For 6 crystals of space group R-3m that contain oxygen, we calculated the density of states near the Fermi level and Fermi velocity with AM05, using SIESTA, and collect the results in the following table. We did not relax the structures again. They had already been relaxed with r2SCAN. The mean atomic mass is given for reference. It depends only on the formula and was not computed.

| crystal | mean atomic mass (u) | DOS within 0.2 eV of the Fermi level (states/eV per atom) | mean Fermi velocity (×10⁵ m/s) |
|---|---|---|---|
| FePdO2 | 48.57 | 1.11 | 1.53 |
| CuPdO2 | 50.49 | 0.78 | 3.08 |
| ZnPdO2 | 50.95 | 0.68 | 3.75 |
| VGaO2 | 38.17 | 0.66 | 3.03 |
| MnPdO2 | 48.34 | 0.54 | 2.47 |
| CoPdO2 | 49.34 | 0.26 | 3.47 |

Looking down the table, one sees that the Fermi velocity mostly follows the mean atomic mass: crystals with a higher mean atomic mass usually have a higher Fermi velocity. A comparison of FePdO2 with VGaO2 runs against this tendency: FePdO2 has a higher mean atomic mass (48.57 u against 38.17 u), and yet its Fermi velocity, 1.53 ×10⁵ m/s, is lower than the 3.03 ×10⁵ m/s of VGaO2. Among the crystals in the table, ZnPdO2 has the highest Fermi velocity (3.75 ×10⁵ m/s) and FePdO2 has the lowest Fermi velocity (1.53 ×10⁵ m/s). Although the mean atomic mass of FePdO2 (48.57 u) is close to that of MnPdO2 (48.34 u), the two differ clearly in Fermi velocity, with 1.53 ×10⁵ m/s and 2.47 ×10⁵ m/s.